Results for point defects in crystals that contain carbon: density of states near the Fermi level and defect formation energy

The table lists the density of states near the Fermi level and defect formation energy of 9 point defects in crystals that contain carbon, calculated with r2SCAN in the unnamed plane-wave code.

```
crystal,crystal structure,defect,DOS within 0.4 eV of the Fermi level (states/eV per atom),defect formation energy (eV)
Y3Ti3Al2C2,P4mm,"Ti interstitial, cell of 31 atoms",0.72,1.100
WMoC,P2_12_12,"W vacancy, cell of 23 atoms",0.48,2.104
TaWC,P3m1,"Ta vacancy, cell of 26 atoms",0.41,4.311
Nb2AsC,P6_3/mmc,"As vacancy, cell of 31 atoms",0.38,2.477
HfTi3CN3,R3m,"N vacancy (site 3 of 3), +4.5% biaxial strain in the (0001) plane, cell of 31 atoms",0.37,3.218
Zr4CN3,Pmmm,"N vacancy (site 1 of 2), cell of 31 atoms",0.31,3.492
HfTaNbC3,I4mm,"C interstitial, cell of 31 atoms",0.27,4.490
Zr4WC5,R-3m,"C vacancy (site 1 of 3), cell of 29 atoms",0.24,1.154
Si5C3,P3m1,"Li interstitial, cell of 33 atoms",0.12,0.637
```

The density of states near the Fermi level does not follow the defect formation energy in any clear way here. Of all entries, the C interstitial in HfTaNbC3 has the highest defect formation energy (4.490 eV). The lowest belongs to the Li interstitial in Si5C3 (0.637 eV).

Defect energies are for neutral defects, with atoms exchanged with the pure elements.